The maximum atomic spin moment and gap between filled and empty levels of 15 point defects in crystals that contain oxygen are given in the table below. None of these values is measured: each was calculated with B3LYP in VASP. The crystal structures had already been relaxed with PBE before these calculations were done.

| crystal | crystal structure | defect | max. spin moment of an atom (μB) | gap between filled and empty levels (eV) |
|---|---|---|---|---|
| CdSnO3 | R32 | Al-doped, cell of 30 atoms | 0.2 | 0.00 |
| AlGaIn2O6 | P-6m2 | Cd-doped, cell of 30 atoms | 0.1 | 0.00 |
| WMoO6 | P4mm | 16.7% N | 0.5 | 0.00 |
| CsBe2BO3F2 | R32 | B vacancy, cell of 35 atoms | 0.8 | 0.00 |
| Cs2O | R-3m | Cs vacancy, cell of 35 atoms | 0.2 | 0.80 |
| SiO2 | P3_121 | 11.1% B | 0.3 | 1.11 |
| Ba2SrTi3O9 | P3m1 | Bi-doped, cell of 30 atoms | 0.2 | 1.36 |
| Si2N2O | Cmc2_1 | 25% Bi | 0.2 | 1.45 |
| ZrO2 | P2_1/c | 25% Nb | 0.8 | 1.86 |
| SnSiO4 | Cmmm | Cr-doped, cell of 24 atoms | 2.0 | 2.02 |
| SiGeO4 | Cmmm | Fe-doped, cell of 24 atoms | 1.8 | 2.24 |
| Ti3MnO8 | P6_3mc | Ta-doped, cell of 24 atoms | 3.7 | 2.87 |
| HfGeO4 | I4_1/a | V-doped, cell of 24 atoms | 1.0 | 3.11 |
| LiAlO2 | P4_12_12 | 6.25% N | 0.6 | 3.20 |
| ScBiO3 | R3c | Mn-doped, cell of 30 atoms | 3.7 | 3.43 |

On the whole, crystals with a larger gap between filled and empty levels also have a larger maximum atomic spin moment, although the pattern is not perfect. Si2N2O with 25% Bi and the B vacancy in CsBe2BO3F2 are a case where the tendency fails, since Si2N2O with 25% Bi has the larger gap between filled and empty levels (1.45 eV compared with 0.00 eV) but a maximum atomic spin moment that is smaller (0.2 μB compared with 0.8 μB). A further exception is found with LiAlO2 with 6.25% N and Cr-doped SnSiO4. Here LiAlO2 with 6.25% N has the larger gap between filled and empty levels (3.20 eV against 2.02 eV), yet its maximum atomic spin moment is smaller than that of Cr-doped SnSiO4 (0.6 μB against 2.0 μB).